## Results for crystals that contain aluminium, Debye temperature and elastic constant C44

For 14 crystals that contain aluminium I computed the Debye temperature and elastic constant C44 with PBEsol in GPAW, and the results are collected in the table below.

| crystal | structure | elastic Debye temperature (K) | C44 (GPa) |
|---|---|---|---|
| AlNiRhRu | F-43m | 440 | 158.9 |
| Hf3AlC | Pm-3m | 350 | 64.8 |
| CsAlF4 | I-4m2 | 176 | 7.0 |
| AlInAs2 | P-4m2 | 294 | 42.3 |
| CrAlMo | I4mm | 511 | 90.3 |
| TiAl3 | Cu3Au type | 614 | 83.1 |
| AlTlSe2 | I4/mcm | 185 | 15.5 |
| GaAlAs2 | P-4m2 | 351 | 51.9 |
| ScAlSb2 | P4/mmm | 247 | 10.9 |
| AlGaCo | half-Heusler | 391 | 48.2 |
| SrAl2 | cubic Laves | 394 | 41.4 |
| Al3GaSb4 | P-43m | 275 | 37.5 |
| LiMg2AlSe4 | I-42m | 247 | 23.9 |
| YAlN2 | R-3m | 658 | 109.9 |

The Debye temperature is highest for YAlN2, at 658 K, and lowest for CsAlF4, at 176 K. There is a general tendency for the Debye temperature to be higher where the elastic constant C44 is higher, with some exceptions. The trend breaks for Hf3AlC relative to SrAl2, where a higher elastic constant C44 (64.8 GPa rather than 41.4 GPa) comes with a Debye temperature that is lower, namely 350 K rather than 394 K.